## Calculated effective electron mass and band gap of crystals of three elements

For 8 crystals of three elements, we worked out the effective electron mass and band gap. The method was PBEsol+D3, and the program was SIESTA. The table shows the values.

```
crystal          structure  electron mass (mₑ)  band gap (eV)
MgCd2Se3              P3m1               0.104            1.2
CaSi2O5               C2/c               0.441            5.0
CaPb2O5               C2/c               0.194            0.4
MgCdCl4               P2/m               0.373            3.8
Ge3Sn3N8                Pm               0.169            0.5
ZnCd2Te3                Pm               0.072            0.9
BSbO4               P6_422               0.387            1.9
AlBiO3    cubic perovskite               0.185            1.5
```

In the table, the band gap ranges from 0.4 eV for CaPb2O5 to 5.0 eV for CaSi2O5. So CaSi2O5 has the largest band gap and CaPb2O5 the smallest band gap. In most cases, a larger band gap goes with a larger effective electron mass. There may be exceptions. MgCd2Se3 does not fit the trend when compared with CaPb2O5. It has the larger band gap of the two (1.2 eV and 0.4 eV). However, its effective electron mass is smaller (0.104 mₑ and 0.194 mₑ).

The band gaps here come from PBEsol+D3. These are usually smaller than measured band gaps.